This entry gives band gap on the k-point mesh and lattice parameter a for 17 crystals of space group P321 that contain fluorine. The values come from PBE+U calculations in VASP. Zero stands for any gap under 0.1 eV.

```
crystal,gap on the k-point mesh (eV),a (Å)
Li6VMn2F18,1.70,8.58
LiGaFeF6,3.18,8.74
NaAlNiF6,5.64,8.77
LiScNiF6,5.84,8.87
GaNiCuF6,0.00,8.90
LiNi6Ag2F18,0.00,8.98
NaTiNiF6,0.28,9.09
LiCoPbF6,1.37,9.11
ZnFeAgF6,1.55,9.26
VNiAgF6,1.95,9.28
NaCdFeF6,3.81,9.31
ScCoAgF6,2.79,9.39
NaCrAgF6,0.32,9.40
NaInCoF6,2.90,9.40
Mn2AgF6,0.10,9.47
LiMnBiF6,3.88,9.57
K6TiCr2F18,1.99,10.14
```

For lattice parameter a, the top value is 10.14 Å, for K6TiCr2F18. The bottom value is 8.58 Å, for Li6VMn2F18. Sorting by lattice parameter a does not put the band gap on the k-point mesh in any clear order. Split the table by whether the crystals contain lithium. The 6 that do have a mean lattice parameter a of 8.97 Å. The others average 9.31 Å. For LiScNiF6 and GaNiCuF6, the lattice parameter a is close (8.87 Å, 8.90 Å). The band gap on the k-point mesh is 5.84 eV for LiScNiF6 and 0.00 eV for GaNiCuF6.